### Results for films with (110) faces: work function and density of states near the Fermi level

Below are calculated values of the work function and density of states near the Fermi level for 9 films with (110) faces. The method is optB86b-vdW, and the program is VASP 6.6.1. Before these calculations, the structures were relaxed with PBEsol.

| crystal | crystal structure | film | work function (eV) | DOS within 0.2 eV of the Fermi level (states/eV per atom) |
|---|---|---|---|---|
| ZnAlPd(110) | – | 8 Å, Zn at the surface | 4.213 | 0.39 |
| Be5Sn5Bi4Sb6(110) | – | 11 Å, Bi at the surface | 4.395 | 0.09 |
| TiWSi2Ge2(110) | F222 | 8.2 Å | 4.403 | 0.60 |
| InPd(110) | CsCl type | 13.8 Å | 4.702 | 0.42 |
| Al2Pt(110) | antifluorite | 6.3 Å | 4.726 | 0.54 |
| Ru(110) | fcc | 5.3 Å | 4.827 | 1.37 |
| FeCo2NiB2(110) | Fmm2 | 7.2 Å | 4.850 | 0.94 |
| MnCo2Si(110) | – | 8 Å, Co at the surface | 4.978 | 0.71 |
| VNi2(110) | Immm | 10.2 Å | 5.057 | 0.92 |

The density of states near the Fermi level and the work function tend to rise together. Where the density of states near the Fermi level is higher, the work function is mostly larger too. The tendency fails for Ru(110) and MnCo2Si(110). Of the two, Ru(110) has the higher density of states near the Fermi level, with 1.37 states/eV per atom against 0.71 states/eV per atom. But the work function of Ru(110) is smaller: 4.827 eV against 4.978 eV. Of all crystals in the table, VNi2(110) has the largest work function, at 5.057 eV. The smallest work function belongs to ZnAlPd(110), at 4.213 eV.